Films that contain molybdenum and their computed density of states near the Fermi level, surface energy, mean nearest-neighbour distance and work function

Here we have 11 films that contain molybdenum. Their density of states near the Fermi level, surface energy, mean nearest-neighbour distance and work function were computed with PBEsol, using GPAW.

```
crystal          crystal structure    film  DOS within 0.2 eV of the Fermi level (states/eV per atom)  surface energy (J/m²)  mean nearest-neighbour distance (Å)  work function (eV)
MoP4(001)                     C2/c   5.4 Å                                                       0.36                   1.22                                2.213               5.023
TaNb3Mo2(11-20)              P-3m1   6.8 Å                                                       1.04                   2.74                                2.733               4.694
CrMo(010)                     Cmmm  10.7 Å                                                       0.96                   3.06                                2.508               4.662
NbMo5(010)                    Cmmm   8.9 Å                                                       0.87                   3.00                                2.662               4.640
MoGe(001)                    P2_13   4.9 Å                                                       0.51                   1.77                                2.477               4.598
MoAs2(100)                    C2/m   4.0 Å                                                       0.67                   1.37                                2.529               4.538
WMo2C3(010)                     Cm   8.7 Å                                                       0.42                   3.89                                2.115               4.460
MoC(11-20)                 WC type   8.7 Å                                                       0.46                   3.75                                2.113               4.325
ReMo4(100)                    C2/m  19.1 Å                                                       0.85                   3.31                                2.620               4.182
Mo2C(001)                     Pbcn   5.2 Å                                                       0.70                   3.55                                2.054               3.756
KAgMo2C2(11-20)              P-6m2   7.8 Å                                                       0.49                   1.18                                2.223               2.921
```

The mean nearest-neighbour distance and the density of states near the Fermi level tend to go up together: where the mean nearest-neighbour distance is larger, the density of states near the Fermi level is mostly higher as well. The tendency does not hold for MoP4(001) compared with Mo2C(001). Although the mean nearest-neighbour distance of MoP4(001) is larger, at 2.213 Å against 2.054 Å, its density of states near the Fermi level of 0.36 states/eV per atom is lower than the 0.70 states/eV per atom of Mo2C(001). Of all entries, TaNb3Mo2(11-20) has the largest mean nearest-neighbour distance, at 2.733 Å, and Mo2C(001) the smallest, at 2.054 Å.